Point defects in crystals that contain nitrogen: substitution energy and maximum gap near the Fermi level

Below are substitution energy and maximum gap near the Fermi level of 10 point defects in crystals that contain nitrogen, calculated with PBEsol using Quantum ESPRESSO.

\begin{tabular}{lrrrr}
\hline
crystal & crystal structure & defect & substitution energy (eV) & max. gap near the Fermi level (eV) \\
\hline
YSc2InN4 & I4/mmm & C-doped, cell of 32 atoms & 3.7 & 0.3 \\
Ge2SiN4 & Imma & Ga-doped, cell of 28 atoms & 3.6 & 2.0 \\
Si3Ge3N8 & C2 & Ga-doped, cell of 28 atoms & 0.7 & 2.9 \\
Ga2InN3 & R3 & P-doped, cell of 24 atoms & 0.9 & 0.8 \\
GaAl3N4 & Pm-3m & Ti-doped, cell of 32 atoms & -1.8 & 2.7 \\
Al2GaInN4 & Pm & Sn-doped, cell of 32 atoms & 2.4 & 1.4 \\
Si2GeN4 & Cc & Ga-doped, cell of 28 atoms & 0.8 & 3.5 \\
Si2N2O & Cmc2\_1 & Cl-doped, cell of 30 atoms & 6.4 & 3.7 \\
AlGaIn2N4 & P3m1 & Cd-doped, cell of 32 atoms & 4.6 & 0.5 \\
AlN & zinc blende & Se-doped, cell of 54 atoms & 5.0 & 2.8 \\
\hline
\end{tabular}

Maximum gap near the Fermi level ranges from 0.3 eV for C-doped YSc2InN4 up to 3.7 eV for Cl-doped Si2N2O. The maximum gap near the Fermi level and the substitution energy of these crystals vary independently, as far as the table shows. These are neutral defects, and their energies take the pure elements as the source and sink of atoms.